Calculated change in volume per atom and maximum atomic spin moment of point defects in crystals that contain nitrogen

Listed here are the change in volume per atom and maximum atomic spin moment of 10 point defects in crystals that contain nitrogen. Each value was computed with r2SCAN in the unnamed plane-wave code.

```
crystal     crystal structure                      defect  change in volume (%)  max. spin moment of an atom (μB)
MgCN2                    R-3m  Se-doped, cell of 64 atoms                   3.2                              0.19
ScAlIn2N4               P-42m  Hg-doped, cell of 32 atoms                   3.1                              0.14
BeSiN2                 Pna2_1  Bi-doped, cell of 64 atoms                   2.8                              0.19
AlGa2N3                  Imm2  Hg-doped, cell of 30 atoms                   2.7                              0.19
Zn2GaNO2               Cmc2_1  Cd-doped, cell of 36 atoms                   2.1                              0.31
ScAlGa4N6                  Cm   C-doped, cell of 36 atoms                   0.8                              0.45
Al2Ga3InN6                 Cm                    16.7% Mn                   0.7                              3.25
AlN               zinc blende   C-doped, cell of 54 atoms                   0.7                              0.36
GaN                  wurtzite  Ni-doped, cell of 36 atoms                  −0.2                              1.76
SiGeSnN4               P2_1/m                     16.7% B                  −2.5                              0.42
```

The maximum atomic spin moment is largest for Al2Ga3InN6 with 16.7% Mn (3.25 μB) and smallest for Hg-doped ScAlIn2N4 (0.14 μB). Crystals with a larger change in volume per atom mostly have a smaller maximum atomic spin moment.

Not every pair fits. For Al2Ga3InN6 with 16.7% Mn the change in volume per atom is 0.7 %, for SiGeSnN4 with 16.7% B it is −2.5 %, so Al2Ga3InN6 with 16.7% Mn has the larger change in volume per atom. Its maximum atomic spin moment, 3.25 μB, is still larger than that of SiGeSnN4 with 16.7% B, 0.42 μB. Of these crystals, 5 contain gallium. Their mean maximum atomic spin moment is 1.19 μB, against 0.26 μB for the others.